For 14 crystals of two elements we collect here the density, heat capacity at 300 K and elastic constant C12, obtained from calculations with PET-OMAD-S in UPET 0.3.1.

```
crystal    structure  density (g/cm³)  isobaric heat capacity at 300 K (J/(K·mol of atoms))  C12 (GPa)
CaSe       rock salt             3.91                                                    24       16.0
LuNi2    cubic Laves            11.41                                                    24      103.8
GaSb     zinc blende             5.58                                                    24       36.6
NbW2          I4/mmm            15.66                                                    24      179.5
OsS2            Pa-3             9.62                                                    21       81.5
HfZn3     Cu3Au type             9.81                                                    24       55.8
Be5Pt          F-43m             7.60                                                    17       63.8
CaPd5         P6/mmm             9.05                                                    24       88.5
HfO2        P4_2/nmc            10.72                                                    20      216.5
TaN           I4_1md            15.19                                                    19      180.1
TiB        rock salt             4.31                                                    19       52.2
RuSi       CsCl type             8.71                                                    23      146.8
ZrAg          P4/nmm             8.54                                                    24      106.0
SrAl2    cubic Laves             3.42                                                    24       24.9
```

Crystals with a higher density mostly show a higher elastic constant C12 too, even if a few do not follow this pattern. The tendency breaks down for HfZn3 and ZrAg: HfZn3 has the higher density of the two (9.81 g/cm³ against 8.54 g/cm³), yet its elastic constant C12 (55.8 GPa) is lower than that of ZrAg (106.0 GPa). The density spans a range from 3.42 g/cm³ for SrAl2 to 15.66 g/cm³ for NbW2.